# A look at volume per atom and shortest interatomic distance in crystals with the bcc structure

Here are 11 crystals with the bcc structure, each with its volume per atom and shortest interatomic distance. The numbers come from calculations with PBEsol, run in the unnamed code.

```
crystal	volume per atom (Å³)	shortest distance (Å)
Nb	17.53	2.83
Mo	15.33	2.71
Na	36.35	3.61
Li	20.25	2.97
Ba	58.22	4.23
B	6.06	1.99
V	12.95	2.56
Ta	17.68	2.84
W	15.69	2.73
Fe	10.82	2.41
Cr	11.15	2.44
```

Ba has the largest volume per atom in the table. The smallest belongs to B. Rank the crystals by shortest interatomic distance, then by volume per atom. The two rankings match crystal for crystal.